### Crystals of space group Pc that contain oxygen: formation energy and lattice parameter a

For 7 crystals of space group Pc that contain oxygen, the table gives the formation energy and lattice parameter a as calculated with SevenNet-0 in SevenNet. Unlike the other columns, the mean atomic mass is not calculated but taken from the formula.

```
crystal,formation energy (eV/atom),a (Å),mean atomic mass (u)
ZrHfO4,-3.49,5.0831,55.6
ZrTiO4,-3.21,5.0321,33.8
Al3InO6,-2.57,4.9895,29.2
Li2AlGaO4,-2.42,5.0255,21.8
SiGeO4,-2.25,5.1212,27.5
Ga3InO6,-1.73,5.1852,42.0
AlGaCu2O4,-1.55,5.3791,36.0
```

A larger lattice parameter a mostly goes with a higher formation energy in this table. Compare ZrHfO4 with Al3InO6. The lattice parameter a of ZrHfO4 is larger (5.0831 Å against 4.9895 Å), while its formation energy is lower (-3.49 eV/atom against -2.57 eV/atom). Of all the crystals listed, AlGaCu2O4 has the largest lattice parameter a (5.3791 Å) and Al3InO6 the smallest (4.9895 Å). Splitting the table, the 3 crystals that contain gallium give a mean lattice parameter a of 5.1966 Å and the remaining ones 5.0565 Å.